Calculations with PET-OMat-S in UPET 0.3.1 provided the distance to the site's neighbours and change in volume per atom of the 14 point defects in crystals that contain aluminium in the table.

```
crystal    crystal structure                                           defect  mean distance to neighbours (Å)  change in volume (%)
AlInCu2O4               C2/m                       Pb-doped, cell of 32 atoms                            2.457                  6.59
AlIn2N3                 P3m1                       Hg-doped, cell of 24 atoms                            2.328                  3.82
AlAgTe2                I-42d                       Pb-doped, cell of 32 atoms                            3.127                  2.83
Al5GaAs6                  Cm                                         6.67% Pb                            2.747                  2.02
Zn2Al3                  Immm                       In-doped, cell of 35 atoms                            2.947                  2.01
YAlO3                    R32                                          8.33% N                            2.116                  1.23
Al6CuAg                 Pmmm                       Zn-doped, cell of 32 atoms                            2.805                  0.99
AlGaSbP                 P3m1                                           25% Hg                            2.708                  0.96
Ti2AlPt2P                R3m                       Au-doped, cell of 24 atoms                            2.647                  0.94
TaAlRu2               P4/mmm                                         12.5% Ge                            2.656                  0.12
Al3In                   R-3m  25% Sn, −1.5% biaxial strain in the (111) plane                            3.009                 -0.03
Nb6AlGa                 Pm-3                       Zn-doped, cell of 32 atoms                            2.911                 -0.04
AlGa2As3                  Cm                                          4.17% S                            2.516                 -0.18
AlFeBi2O6                 R3                       Cd-doped, cell of 40 atoms                            2.421                 -1.68
```

The data give no indication of a systematic dependence of the distance to the site's neighbours on the change in volume per atom.